**Minimum optical phonon frequency, volume per atom and minimum direct gap in a set of crystals of two elements**

Using SIESTA at the vdW-DF-cx level, I obtained the minimum optical phonon frequency, volume per atom and minimum direct gap for 10 crystals of two elements, as tabulated below. The mean atomic mass in the table is not a result of the calculations but follows directly from each formula.

| crystal | structure | min. optical phonon at Γ (cm⁻¹) | volume per atom (Å³) | mean atomic mass (u) | minimum direct gap (eV) |
|---|---|---|---|---|---|
| MoTe2 | P6_3/mmc | 30.4 | 25.497 | 117 | 1.010 |
| LiI | wurtzite | 24.7 | 33.730 | 67 | 4.544 |
| CaBr2 | Pnnm | 42.8 | 32.243 | 67 | 4.512 |
| Si5Sn | Imm2 | 85.5 | 22.700 | 43 | 0.583 |
| ZrO2 | P4_2/nmc | 115.0 | 11.219 | 41 | 4.011 |
| Si7Sn | P-4m2 | 67.1 | 22.212 | 39 | 0.348 |
| CrSi2 | P6_222 | 208.5 | 11.823 | 36 | 0.525 |
| TiS3 | P2_1/m | 68.1 | 18.110 | 36 | 0.291 |
| Si7Ge | P-4m2 | 96.5 | 20.953 | 34 | 0.671 |
| TiO2 | fluorite | 114.7 | 9.217 | 27 | 1.846 |

CrSi2 shows the highest minimum optical phonon frequency in the table, 208.5 cm⁻¹, while LiI shows the lowest, 24.7 cm⁻¹. A larger volume per atom mostly goes along with a lower minimum optical phonon frequency in this set. An exception is found for CrSi2 and TiO2: the volume per atom of CrSi2 is larger (11.823 Å³ against 9.217 Å³), yet its minimum optical phonon frequency is higher (208.5 cm⁻¹ against 114.7 cm⁻¹). I find a mean minimum optical phonon frequency of 114.4 cm⁻¹ for the 4 crystals that contain silicon, and of 66.0 cm⁻¹ for all others.